The table lists density and Drude plasma energy for 6 crystals of three elements. All values were calculated with PBEsol in VASP.

| crystal | structure | density (g/cm³) | Drude plasma energy (eV) |
|---|---|---|---|
| WMoGe | R3m | 12.5 | 3.811 |
| AlNi2Cu | P4/mmm | 7.7 | 3.987 |
| YRh2Si2 | I4/mmm | 7.3 | 4.283 |
| TiAlCu2 | P4mm | 6.2 | 4.662 |
| GaHgTe2 | R-3m | 8.5 | 5.484 |
| HfTaB4 | Immm | 11.9 | 7.139 |

The Drude plasma energy does not follow the density in any clear way in these data. WMoGe has the highest density in the table, 12.5 g/cm³. TiAlCu2 has the lowest density, 6.2 g/cm³.